Computed formation energy, mean nearest-neighbour distance, product of resistivity and mean free path and Drude plasma energy of crystals that contain molybdenum

The table that follows gives calculated values of formation energy, mean nearest-neighbour distance, product of resistivity and mean free path and Drude plasma energy for 11 crystals that contain molybdenum. All calculations were run in VASP with PBE.

| crystal | formation energy (eV/atom) | mean nearest-neighbour distance (Å) | resistivity × mean free path (×10⁻¹⁶ Ω m²) | Drude plasma energy (eV) |
|---|---|---|---|---|
| NbMo2 (Fmmm) | -0.07 | 2.73 | 7.038 | 7.8 |
| Al2Mo (P4/mmm) | -0.06 | 2.67 | 15.650 | 3.8 |
| Nb3Mo (Fm-3m) | -0.06 | 2.83 | 4.915 | 8.5 |
| TaMo2 (I4/mmm) | -0.17 | 2.76 | 9.149 | 6.9 |
| InMo3 (Fm-3m) | 0.39 | 2.80 | 10.646 | 4.6 |
| HfWMoC2 (R3m) | -0.23 | 2.16 | 9.379 | 4.7 |
| AlRu2Mo (Heusler) | -0.30 | 2.65 | 10.511 | 3.7 |
| NbMo2CN2 (P3m1) | -0.52 | 2.19 | 13.648 | 3.9 |
| ZrWMoC2 (R3m) | -0.20 | 2.16 | 9.534 | 4.7 |
| W3Mo (P2/m) | 0.00 | 2.75 | 7.967 | 7.5 |
| TiWMoC2 (R3m) | -0.25 | 2.12 | 10.724 | 3.7 |

Where the Drude plasma energy is higher, the product of resistivity and mean free path is usually smaller. Counter to this trend, the Drude plasma energy of NbMo2CN2 (3.9 eV) is higher than that of AlRu2Mo (3.7 eV), and yet the product of resistivity and mean free path of NbMo2CN2 (13.648 ×10⁻¹⁶ Ω m²) is larger than that of AlRu2Mo (10.511 ×10⁻¹⁶ Ω m²). Down the group, the product of resistivity and mean free path declines without interruption: TiWMoC2 10.724 ×10⁻¹⁶ Ω m², ZrWMoC2 9.534 ×10⁻¹⁶ Ω m², HfWMoC2 9.379 ×10⁻¹⁶ Ω m². The product of resistivity and mean free path ranges from 4.915 ×10⁻¹⁶ Ω m² for Nb3Mo to 15.650 ×10⁻¹⁶ Ω m² for Al2Mo.